The densities of states near the Fermi level of 9 crystals that contain platinum were calculated with r2SCAN in GPAW, and the results are collected in the following table. All values refer to crystal structures that had been relaxed with LDA in an earlier step. The mean atomic mass is not a result of the calculations but follows directly from the chemical formula.

```
crystal           DOS within 0.2 eV of the Fermi level (states/eV per atom)  mean atomic mass (u)
PtIrGe2 (Pmn2_1)                                                       0.13                   133
NiPt (P4/mmm)                                                          0.96                   127
NiPt (CsCl type)                                                       1.39                   127
NiPt (R-3m)                                                            0.68                   127
Pt2TeSeS2 (Cm)                                                         0.18                   110
LuCu4Pt (F-43m)                                                        0.59                   104
PdPt3Si4 (Pm)                                                          0.21                   100
YCu4Pt (F-43m)                                                         0.57                    90
ZnAl4Pt (I422)                                                         0.33                    61
```

A comparison of the mean atomic mass and density of states near the Fermi level columns reveals no consistent trend. The mean density of states near the Fermi level is 1.01 states/eV per atom for the 3 crystals that contain nickel and 0.33 states/eV per atom for all other crystals in the table. Among these crystals, NiPt (CsCl type) has the highest density of states near the Fermi level (1.39 states/eV per atom) and PtIrGe2 the lowest density of states near the Fermi level (0.13 states/eV per atom).